### Crystals that contain magnesium and their band gap, density and volume per atom

The following table holds calculated band gap, density and volume per atom for 9 crystals that contain magnesium. VASP 6.6.1 was used with PBE for all of them.

```
crystal         structure  band gap (eV)  density (g/cm³)  volume per atom (Å³)
CaMgO2             P4/mmm            3.1              3.3                  12.1
Mg4CdO5              R-3m            2.3              4.6                  10.4
Mg2FeH6             Fm-3m            1.9              2.8                   7.3
MgSiGeSnN4             P1            1.6              4.8                  12.9
Mg2Cd2Te3Se          Pmm2            1.2              4.6                  33.5
MgCuSeS              P3m1            0.0              3.7                  22.2
MgAlAu       half-Heusler            0.0              6.8                  20.2
MgCdAg2            P4/mmm            0.0              7.7                  19.0
MgInPd2           Heusler            0.0              8.5                  17.1
```

No crystal in the table has a volume per atom above that of Mg2Cd2Te3Se, which is 33.5 Å³. No crystal has one below that of Mg2FeH6, which is 7.3 Å³. Compare the band gap with the volume per atom. Where the band gap is larger, the volume per atom tends to be smaller. Compare Mg2Cd2Te3Se with MgCdAg2. Mg2Cd2Te3Se has a band gap of 1.2 eV, MgCdAg2 one of 0.0 eV. Still, Mg2Cd2Te3Se has a larger volume per atom, with 33.5 Å³ against 19.0 Å³.